Calculated density of states near the Fermi level, volume per atom and minimum optical phonon frequency of crystals of space group I4/mmm that contain copper

Using the unnamed code at the PBE level, we obtain the density of states near the Fermi level, volume per atom and minimum optical phonon frequency of 8 crystals of space group I4/mmm that contain copper, listed in the table. The mean atomic mass does not come from the calculations. It follows from the formula.

```
crystal,DOS within 0.2 eV of the Fermi level (states/eV per atom),volume per atom (Å³),min. optical phonon at Γ (cm⁻¹),mean atomic mass (u)
Co2Cu,0.943,11.3,164.35,60
Sr2CuI2Cl4,0.358,34.9,-55.17,70
CuAgSn,0.338,19.0,57.76,97
Cu2Pt,0.385,13.2,136.30,107
Hf2Cu,0.512,18.9,122.58,140
LaCu2Si2,0.288,17.2,94.03,64
Ca2CuI2Cl4,0.218,32.8,-67.67,60
Al6CuPt2,0.368,17.1,85.21,68
```

Crystals with a larger volume per atom mostly have a lower minimum optical phonon frequency. A comparison of Hf2Cu and Al6CuPt2 runs against this tendency. Hf2Cu has the larger volume per atom of the two (18.9 Å³ against 17.1 Å³), while its minimum optical phonon frequency (122.58 cm⁻¹) is higher than that of Al6CuPt2 (85.21 cm⁻¹). Co2Cu gives the highest minimum optical phonon frequency, 164.35 cm⁻¹. At the other end, Ca2CuI2Cl4 gives -67.67 cm⁻¹. In this table, a negative frequency stands for an imaginary one. An imaginary frequency shows that the structure is not stable in this form.